### Crystals of space group P-3m1 that contain platinum: density, volume per atom and density of states near the Fermi level

The density, volume per atom and density of states near the Fermi level given here for 13 crystals of space group P-3m1 that contain platinum are computed values. They come from PBEsol calculations carried out with Quantum ESPRESSO 7.5. The mean atomic mass is given for reference. It is obtained from the formula, not from the calculations.

| crystal | mean atomic mass (u) | density (g/cm³) | volume per atom (Å³) | DOS within 0.2 eV of the Fermi level (states/eV per atom) |
|---|---|---|---|---|
| Ba2NiPtSe6 | 100 | 6.84 | 24.34 | 0.43 |
| Al6CuPt2 | 68 | 6.84 | 16.60 | 0.34 |
| CoPt2Si6 | 69 | 7.77 | 14.67 | 0.18 |
| Al3Pt2 | 94 | 9.87 | 15.85 | 0.17 |
| CrPtTe2 | 126 | 9.88 | 21.10 | 0.65 |
| CuPtSn2 | 124 | 10.75 | 19.15 | 0.36 |
| Ga3Pt2 | 120 | 12.23 | 16.28 | 0.23 |
| In3Pt2 | 147 | 12.29 | 19.85 | 0.23 |
| TiAl2Pt3 | 115 | 12.86 | 14.79 | 0.54 |
| Fe2Pt | 102 | 13.08 | 12.98 | 1.12 |
| Ni2Pt | 104 | 14.10 | 12.27 | 1.57 |
| Pd2Pt | 136 | 15.37 | 14.69 | 1.95 |
| NiPt | 127 | 16.12 | 13.07 | 1.86 |

The density of states near the Fermi level generally increases with the density. This holds for most, though not necessarily all, of the crystals. Ga3Pt2 and Ba2NiPtSe6 run against this trend. Ga3Pt2 has the higher density (12.23 g/cm³ against 6.84 g/cm³). Yet its density of states near the Fermi level is lower, at 0.23 states/eV per atom against 0.43 states/eV per atom. Another exception is found for In3Pt2 and CrPtTe2. The density of In3Pt2 is higher, at 12.29 g/cm³ compared with 9.88 g/cm³ for CrPtTe2. Yet the density of states near the Fermi level of In3Pt2 is lower, at 0.23 states/eV per atom compared with 0.65 states/eV per atom. Of all crystals listed, Pd2Pt has the highest density of states near the Fermi level (1.95 states/eV per atom). Al3Pt2 has the lowest density of states near the Fermi level (0.17 states/eV per atom).